For 9 films that contain selenium, electron affinity, ionisation energy and band gap were calculated with HSE06@PBE, using GPAW 26.7.0. The results are tabulated below. The crystal structures used here had been relaxed with PBEsol.

\begin{tabular}{lrrrrr}
\hline
crystal & crystal structure & film & electron affinity (eV) & ionisation energy (eV) & band gap (eV) \\
\hline
GeSn2Te2Se(11-20) & P3m1 & 6.4 Å & 4.01 & 4.63 & 0.63 \\
Na2Li2TeSe(11-20) & R3m & 9.4 Å & 1.98 & 4.96 & 2.98 \\
RuSe2(001) & Pa-3 & 11.9 Å & 4.39 & 5.58 & 1.19 \\
AlGaSe3(010) & Cm & 5.7 Å & 4.13 & 5.97 & 1.84 \\
Mg2SeS(11-20) & R-3m & 3.8 Å & 3.16 & 5.99 & 2.83 \\
Cd2TeSe(11-20) & P3m1 & 8.9 Å & 3.80 & 6.03 & 2.23 \\
Cd2SeS(11-20) & R3m & 6.3 Å & 3.87 & 6.33 & 2.45 \\
Cd3Se2S(10-10) & – & 11 Å, S at the surface & 4.35 & 6.42 & 2.06 \\
CaSeO4(001) & I4\_1/a & 8.7 Å & 3.40 & 8.97 & 5.57 \\
\hline
\end{tabular}

At the top of the band gap range is CaSeO4(001) with 5.57 eV. At the bottom is GeSn2Te2Se(11-20) with 0.63 eV. The table shows electron affinity falling as band gap rises. Crystals with a larger band gap mostly have a smaller electron affinity. An exception: Cd3Se2S(10-10) has a larger band gap than GeSn2Te2Se(11-20) (2.06 eV, 0.63 eV), while its electron affinity of 4.35 eV is larger than the 4.01 eV of GeSn2Te2Se(11-20).